We calculated the mean nearest-neighbour distance, surface energy and density of states near the Fermi level of 14 films that contain germanium. The method was PBE, and the program was CP2K. The results are in the table.

| crystal | crystal structure | film | mean nearest-neighbour distance (Å) | surface energy (J/m²) | DOS within 0.2 eV of the Fermi level (states/eV per atom) |
|---|---|---|---|---|---|
| CoPtSiGe(100) | P2_1 | 8.9 Å | 2.3680 | 0.6 | 0.3 |
| NiGe(001) | Pnma | 8.8 Å | 2.3747 | 1.4 | 0.5 |
| NiRuGe2(100) | P2_1 | 4.7 Å | 2.4330 | 1.3 | 0.5 |
| NiPdSiGe(110) | Pmm2 | 7.0 Å | 2.4477 | 0.8 | 0.4 |
| NiPd2IrGe2(010) | P2_1/m | 7.5 Å | 2.4503 | 1.5 | 0.5 |
| TaSiGe(0001) | P3_212 | 4.4 Å | 2.5473 | 1.8 | 0.5 |
| WMoSi2Ge2(010) | Amm2 | 9.3 Å | 2.5553 | 1.9 | 0.5 |
| WSiGe(100) | I4mm | 8.1 Å | 2.5995 | 2.2 | 0.6 |
| WGe2(110) | I4/mmm | 11.7 Å | 2.6074 | 1.6 | 0.6 |
| CaSiGe(11-20) | R3m | 7.8 Å | 2.6116 | 0.9 | 0.4 |
| TaGe2(0001) | P6_222 | 11.2 Å | 2.6148 | 1.7 | 0.7 |
| NbGe2(001) | I4/mmm | 8.5 Å | 2.6656 | 1.1 | 0.4 |
| YGe(001) | Cmcm | 11.9 Å | 2.8093 | 1.1 | 0.5 |
| GePb(110) | zinc blende | 6.8 Å | 2.8173 | 0.5 | 0.4 |

Knowing the density of states near the Fermi level did not help to predict the mean nearest-neighbour distance here. The two were not clearly related. The mean nearest-neighbour distance ranged from 2.3680 Å for CoPtSiGe(100) to 2.8173 Å for GePb(110).